# Change in volume per atom and distance to the site's neighbours across point defects in crystals that contain zirconium

What follows are the calculated change in volume per atom and distance to the site's neighbours of 7 point defects in crystals that contain zirconium. The method was CHGNet 0.3.0+D3(BJ), and the program was the chgnet package.

| crystal | crystal structure | defect | change in volume (%) | mean distance to neighbours (Å) |
|---|---|---|---|---|
| ZrSnS4 | P3m1 | 6.25% Sb | -0.21 | 2.7169 |
| ZrHfSe2S2 | P3m1 | P-doped, cell of 24 atoms | -0.20 | 2.5312 |
| ZrTi2S6 | P-3m1 | V-doped, cell of 36 atoms | -3.81 | 2.3971 |
| ZrHfO4 | Pc | 12.5% N | 1.45 | 2.2405 |
| ZrTiPb2O6 | I4mm | 16.7% F | 0.98 | 2.2289 |
| ZrHfSi2O8 | Cm | Pd-doped, cell of 36 atoms | 3.17 | 2.0045 |
| ZrGeO4 | I-4m2 | Ta-doped, cell of 30 atoms | 1.16 | 1.9908 |

The change in volume per atom is largest for Pd-doped ZrHfSi2O8 (3.17 %) and smallest for V-doped ZrTi2S6 (-3.81 %). The change in volume per atom and the distance to the site's neighbours mostly pull in opposite directions. A larger change in volume per atom usually comes with a smaller distance to the site's neighbours. The tendency does not hold for ZrSnS4 with 6.25% Sb and V-doped ZrTi2S6. Of the two, ZrSnS4 with 6.25% Sb has the larger change in volume per atom, at -0.21 % compared with -3.81 %. But its distance to the site's neighbours of 2.7169 Å is larger than the 2.3971 Å of V-doped ZrTi2S6. Among the crystals, 3 contain sulfur. Their mean change in volume per atom is -1.41 %, compared with 1.69 % for the others.